We report here the distance to the site's neighbours and maximum gap near the Fermi level of 12 point defects in crystals that contain yttrium, as calculated at the PBEsol level in VASP.

```
crystal	crystal structure	defect	mean distance to neighbours (Å)	max. gap near the Fermi level (eV)
Y2O3	R-3c	La-doped, cell of 30 atoms	2.41	4.213
LuYO3	P3m1	Sc-doped, cell of 30 atoms	2.05	4.164
LuY2ScO6	P3m1	F-doped, cell of 30 atoms	2.29	3.878
Y2ScInO6	R3	25% Zn	2.16	3.563
LaYO3	P-3m1	5.56% N	2.28	3.253
YTaO4	P2_1	6.25% F	2.15	3.233
LaYTa2O8	P2	W-doped, cell of 24 atoms	2.01	3.051
YVO4	I4_1/amd	16.7% Ta	1.84	3.013
YSb	zinc blende	Zr-doped, cell of 32 atoms	2.79	1.262
YSc2InN4	P2/m	12.5% O	2.35	0.879
YScAl2N4	C2	Zr-doped, cell of 32 atoms	2.20	0.727
YSc2Al2N5	R-3m	5% C	2.19	0.217
```

The data show no consistent trend linking the maximum gap near the Fermi level to the distance to the site's neighbours. At 2.79 Å, the distance to the site's neighbours of Zr-doped YSb is the largest in the set. The smallest value, 1.84 Å, belongs to YVO4 with 16.7% Ta.